# Calculated bulk moduli of crystals of three elements

The bulk moduli in this table rest on calculations with PBE+D3(BJ) in the unnamed code and cover 6 crystals of three elements. The mean atomic mass listed here derives from the formula and needs no calculation.

\begin{tabular}{lrrr}
\hline
crystal & structure & mean atomic mass (u) & bulk modulus (GPa) \\
\hline
MgAl2O4 & spinel & 20.32 & 189 \\
CdAl2O4 & spinel & 32.91 & 181 \\
HgCr2O4 & spinel & 52.65 & 167 \\
BaZrO3 & cubic perovskite & 55.31 & 155 \\
CuInS2 & chalcopyrite & 60.62 & 73 \\
CsSnI3 & cubic perovskite & 126.46 & 18 \\
\hline
\end{tabular}

The bulk moduli and the mean atomic masses put the crystals in opposite orders, with no exception. No crystal here exceeds MgAl2O4 in bulk modulus (189 GPa), and none falls below CsSnI3 (18 GPa).